### Table: mean nearest-neighbour distance and density of crystals that contain oxygen

Using UPET at the PET-OMAD-S level, we calculated the mean nearest-neighbour distance and density of 17 crystals that contain oxygen. The values are listed below. The mean atomic mass is determined by the formula and does not depend on the calculations.

```
crystal            structure  mean nearest-neighbour distance (Å)  mean atomic mass (u)  density (g/cm³)
Si3GeO8                   P3                               1.6261                 23.74            2.417
MgV2O6                  C2/m                               1.7340                 24.69            3.126
Al2O3                   Cmcm                               1.8744                 20.39            4.134
Mg2SnO4               spinel                               2.0053                 33.05            4.857
AlGaO3                   R-3                               1.8841                 28.94            5.260
WTeO6                 P4/mmm                               1.9111                 50.93            5.897
Sr3PbO                 Pm-3m                               2.7700                 97.21            6.027
AlInO2                  R-3m                               2.1522                 43.45            6.171
CuO                 P4_2/mmc                               1.9278                 39.77            6.189
CdTiO3                I4/mcm                               2.0196                 41.65            6.304
NaTaO3      cubic perovskite                               2.1368                 50.39            6.806
Ga3In5O12                 P1                               2.0160                 48.76            7.271
WSn3O8                  Immm                               2.0147                 55.66            7.512
VWO4                    Cmmm                               1.9319                 49.80            8.053
Au2IO3                  R-3m                               2.2017                 94.81            9.308
Co3Pd2PtO6              C2/m                               1.9076                 56.73            9.361
ZrHf3O8                 Amm2                               2.0549                 62.89            9.563
```

There is a general tendency for the mean atomic mass to rise with the mean nearest-neighbour distance: a larger mean nearest-neighbour distance mostly goes with a higher mean atomic mass. CdTiO3 and Co3Pd2PtO6 go against this tendency. The mean nearest-neighbour distance is larger for CdTiO3 (2.0196 Å) than for Co3Pd2PtO6 (1.9076 Å), whereas the mean atomic mass of CdTiO3, 41.65 u, is lower than that of Co3Pd2PtO6, 56.73 u. A similar mean nearest-neighbour distance does not imply a similar mean atomic mass. For Al2O3 and Co3Pd2PtO6 the mean nearest-neighbour distances are 1.8744 Å and 1.9076 Å, whereas the mean atomic masses are 20.39 u and 56.73 u. At the top of the range for mean nearest-neighbour distance is Sr3PbO, with 2.7700 Å. At the bottom is Si3GeO8, with 1.6261 Å.